For 8 crystals of space group P-62m, shear modulus, volume per atom and elastic constant C12 were calculated with PET-OMat-S, using UPET. The table gives the results.

| crystal | shear modulus (GPa) | volume per atom (Å³) | C12 (GPa) |
|---|---|---|---|
| TaN | 179.3 | 11.56 | 216 |
| Zr3Ta3NiGe2 | 71.4 | 18.07 | 100 |
| Mg10InPb | 11.7 | 23.52 | 27 |
| Co3W3SiGe2 | 108.3 | 13.23 | 147 |
| NbWSi | 110.2 | 15.67 | 157 |
| HfIrSi | 102.8 | 15.84 | 135 |
| TiNbSi | 90.6 | 16.00 | 97 |
| TiMoGe | 63.4 | 15.90 | 152 |

Of all entries, Mg10InPb shows the largest volume per atom (23.52 Å³) and TaN the smallest (11.56 Å³). Volume per atom and shear modulus tend to move in opposite directions. A larger volume per atom usually comes with a lower shear modulus. Zr3Ta3NiGe2 and TiMoGe go against this. Zr3Ta3NiGe2 has the larger volume per atom (18.07 Å³ against 15.90 Å³), yet its shear modulus is higher: 71.4 GPa against 63.4 GPa.